The distance to the site's neighbours and maximum gap near the Fermi level shown here for 14 point defects in crystals that contain gallium were obtained by calculation, with r2SCAN as the method and VASP as the program.

```
crystal     crystal structure                             defect  mean distance to neighbours (Å)  max. gap near the Fermi level (eV)
Al3GaO6                    R3                           8.33% Sn                           2.1640                                 3.6
GaSe                        –  Te-doped, sheet, cell of 36 atoms                           2.6348                                 2.4
Ga4GeO8                  C2/m                             25% Pb                           2.3059                                 2.0
AlGa2InP4               P-42m         Hg-doped, cell of 32 atoms                           2.5331                                 1.6
AlGa3In2N6                 Cm         Sn-doped, cell of 24 atoms                           2.0992                                 1.2
GaIn3Se3S                   –                    8.33% Pb, sheet                           2.8503                                 1.2
GaInP2                  P-4m2                             25% Si                           2.3206                                 0.9
Al2Ga2InN5                R3m                            6.67% O                           2.0316                                 0.8
LiGa2CuSe4                I-4         Ge-doped, cell of 32 atoms                           2.5459                                 0.5
Ga2InN3                P6_3mc         Sn-doped, cell of 36 atoms                           2.1144                                 0.5
AlGa5Sb6                 P3m1         Sn-doped, cell of 36 atoms                           2.6188                                 0.3
Ga6SbAs5                   R3                             20% Si                           2.3936                                 0.3
AlGa3Sb4                  R3m         Sn-doped, cell of 32 atoms                           2.8365                                 0.3
Ga3In2As4P                R3m         Si-doped, cell of 30 atoms                           2.4331                                 0.2
```

The largest maximum gap near the Fermi level in the table belongs to Al3GaO6 with 8.33% Sn, at 3.6 eV, and the smallest to Si-doped Ga3In2As4P, at 0.2 eV. We see no systematic link between the maximum gap near the Fermi level and the distance to the site's neighbours among these crystals. Among the crystals, 3 contain antimony. Their mean maximum gap near the Fermi level is 0.3 eV, whereas that of the others is 1.4 eV.